Change in volume per atom, density of states near the Fermi level and distance to the site's neighbours for a set of point defects in crystals that contain titanium

For this exercise we took 7 point defects in crystals that contain titanium and calculated their change in volume per atom, density of states near the Fermi level and distance to the site's neighbours with HSE03, using the unnamed plane-wave code. The results are in the table.

```
crystal      crystal structure                      defect  change in volume (%)  DOS within 0.4 eV of the Fermi level (states/eV per atom)  mean distance to neighbours (Å)
Ti2AlC                P6_3/mmc   O-doped, cell of 32 atoms                 -1.01                                                      0.321                             2.10
TiN                  rock salt                    6.25% Pd                  1.78                                                      0.382                             2.26
TiRu                 CsCl type                      25% Mn                 -1.06                                                      0.346                             2.64
TiSi2                     Fddd                    12.5% Mg                  1.78                                                      0.298                             2.78
Zr3Ti3SiGe2              P-62m  Bi-doped, cell of 54 atoms                  1.09                                                      0.492                             2.90
Ti3AlC                   Pm-3m  Pb-doped, cell of 40 atoms                  0.78                                                      0.531                             3.00
Ti2In5                  P4/mbm  Nb-doped, cell of 28 atoms                 -0.02                                                      0.496                             3.02
```

Sorting the crystals by change in volume per atom did not put the distance to the site's neighbours in any clear order.